**Calculated distance to the site's neighbours and change in volume per atom for point defects in crystals that contain aluminium**

For 12 point defects in crystals that contain aluminium, the distance to the site's neighbours and change in volume per atom were calculated with PBE+D3(BJ), using GPAW 26.7.0, and the results are collected in the following table.

```
crystal     crystal structure                                           defect  mean distance to neighbours (Å)  change in volume (%)
AlN                  wurtzite                                            25% C                            2.000                 4.185
AlBPN                   P-6m2                                           25% Sn                            2.012                -0.429
Al4TeSeS2                P3m1                       Si-doped, cell of 32 atoms                            2.339                -0.688
Al4TeSe2S                P3m1                       As-doped, cell of 32 atoms                            2.416                -1.193
Al2AsP                  P-4m2                       Ge-doped, cell of 32 atoms                            2.439                 0.361
AlGaSeS                  P3m1                       Ge-doped, cell of 32 atoms                            2.461                 0.552
AlAsSe2S2                 P-4                       Sb-doped, cell of 24 atoms                            2.465                 2.316
AlInAsP                  Pmm2                                            25% S                            2.541                -0.529
Al4Se3S                  P3m1                                         6.25% Sn                            2.645                -0.043
Al2Se2BrCl               Pmm2  25% Sb, −1.2% biaxial strain in the (001) plane                            2.679                 3.137
Al2Cu                  I4/mmm                       Pt-doped, cell of 27 atoms                            2.686                 0.788
Al2Te3                     R3                                         6.25% Mg                            2.806                -0.298
```

AlN with 25% C shows the largest change in volume per atom in the table (4.185 %), while the smallest belongs to As-doped Al4TeSe2S (-1.193 %). In this table, the distance to the site's neighbours and the change in volume per atom show no clear relation. With distance to the site's neighbours values of 2.679 Å and 2.686 Å, Al2Se2BrCl with 25% Sb and Pt-doped Al2Cu are close in this respect. Their changes in volume per atom, 3.137 % and 0.788 %, are not. Of the crystals in the table, 3 contain tellurium. Their mean change in volume per atom is -0.726 %, and that of the others 1.149 %.